For 10 crystals of four elements, the density of states near the Fermi level and mean nearest-neighbour distance were calculated with rMS-RPBEl, using VASP. The results are given in the table below. The mean atomic mass follows from the chemical formula alone and is not a result of the calculations.

| crystal | DOS within 0.2 eV of the Fermi level (states/eV per atom) | mean atomic mass (u) | mean nearest-neighbour distance (Å) |
|---|---|---|---|
| Ga3InBSb5 (R3m) | 0.1 | 94.4 | 2.579 |
| Ga3InBBi5 (R3m) | 0.2 | 138.0 | 2.678 |
| TiTaIrMo (F-43m) | 0.3 | 129.2 | 2.728 |
| SrCuAuGe2 (I-4m2) | 0.3 | 98.7 | 2.723 |
| TiVIrMo (F-43m) | 0.3 | 96.7 | 2.657 |
| Zr3Al3Cu2Pt (P-62m) | 0.5 | 75.2 | 2.621 |
| Zr3Al3NiCu2 (P-62m) | 0.5 | 60.0 | 2.578 |
| TiIrWMo (F-43m) | 0.7 | 130.0 | 2.702 |
| Zr3Al3Cu2Rh (P-62m) | 0.8 | 65.0 | 2.613 |
| ZrTiIrMo (F-43m) | 0.8 | 106.8 | 2.776 |

Among the crystals listed, 4 contain zirconium. Their mean density of states near the Fermi level is 0.7 states/eV per atom, compared with 0.3 states/eV per atom for the rest. No clear connection between the density of states near the Fermi level and the mean atomic mass can be seen among these crystals.